### Sheets that contain selenium: electron affinity, minimum direct gap and ionisation energy

The 8 sheets that contain selenium in the table below are compared by their electron affinity, minimum direct gap and ionisation energy, which were computed with VASP 6.6.1 at the HSEsol level. For the structures, I used geometries that had been relaxed earlier with PBE+D3(BJ).

```
crystal	form	electron affinity (eV)	minimum direct gap (eV)	ionisation energy (eV)
WMoSe4	single layer	3.60	2.07	5.7
In2SeS	2 layers	4.34	2.03	6.3
BiSbSe2I2	single layer	4.53	1.95	6.4
InSe	3 layers	4.54	1.48	6.0
PtSe2	parallel, Se over a deeper Se	4.62	1.28	5.3
BiSbTeSe2	2 layers	4.82	0.86	5.7
ZrSe2	4 layers	5.21	1.73	6.0
GeSn3Se8	2 layers	5.55	0.98	6.4
```

The minimum direct gap ranges from 0.86 eV for BiSbTeSe2, which has the smallest minimum direct gap, up to 2.07 eV for WMoSe4, which has the largest minimum direct gap. Crystals with a larger electron affinity tend to have a smaller minimum direct gap, although this is a general tendency and not a strict rule. When ZrSe2 and PtSe2 are compared, the tendency is reversed: ZrSe2 has the larger electron affinity, 5.21 eV against 4.62 eV, yet its minimum direct gap is larger, 1.73 eV against 1.28 eV.